For 9 crystals of space group C2/m, the effective electron mass and effective hole mass were computed at the PBE level in CP2K and are listed here. Before these calculations, all structures had already been relaxed with r2SCAN.

```
crystal	electron mass (mₑ)	hole mass (mₑ)
Zn2Pb3Te4Se	0.27	0.35
TaPb2BiO6	0.43	0.49
Y3Ga4N7	0.21	0.57
Y3Al4N7	0.35	0.61
ScTaPb2O6	0.30	0.77
LaTaPb2O6	0.36	0.90
SiGe3O8	0.29	1.33
Mg4Zn3O7	0.29	1.40
SiSn3O8	0.21	1.62
```

Sorting the crystals by effective hole mass did not bring the effective electron mass into any clear order. For the 6 crystals that contain oxygen, the mean effective hole mass came to 1.08 mₑ, compared with 0.51 mₑ for the others.